For 11 crystals of space group I-4m2, the density, mean nearest-neighbour distance and band gap given below were obtained from vdW-DF-cx calculations performed in SIESTA. Mean atomic masses were determined from the formulas and are not computed results.

| crystal | mean atomic mass (u) | density (g/cm³) | mean nearest-neighbour distance (Å) | band gap (eV) |
|---|---|---|---|---|
| SnBN2Cl | 38.6 | 4.6 | 1.81 | 0.56 |
| Sc2AlN3 | 26.5 | 3.4 | 2.02 | 2.07 |
| Sc2H2C | 20.8 | 2.0 | 2.02 | 0.87 |
| Lu2H2C | 72.8 | 6.2 | 2.12 | 0.53 |
| Ge2C | 52.4 | 5.6 | 2.12 | 0.00 |
| Y2H2C | 38.4 | 3.0 | 2.20 | 0.44 |
| La2H2C | 58.4 | 3.8 | 2.40 | 0.00 |
| Al3As2P | 43.6 | 3.2 | 2.44 | 1.48 |
| SiGe2 | 57.8 | 4.3 | 2.44 | 0.55 |
| Ga3In2Sb5 | 104.8 | 5.4 | 2.74 | 0.00 |
| Cd2HgTe3 | 134.7 | 6.3 | 2.84 | 0.19 |

Along Sc2H2C 0.87 eV, Y2H2C 0.44 eV, La2H2C 0.00 eV, where one element descends its group in the periodic table, every step lowers the band gap. Crystals with a higher mean atomic mass tend to have a smaller band gap. Comparing Lu2H2C with Ge2C gives a counterexample. The mean atomic mass of Lu2H2C (72.8 u) exceeds that of Ge2C (52.4 u), while the band gap of Lu2H2C (0.53 eV) is larger than that of Ge2C (0.00 eV).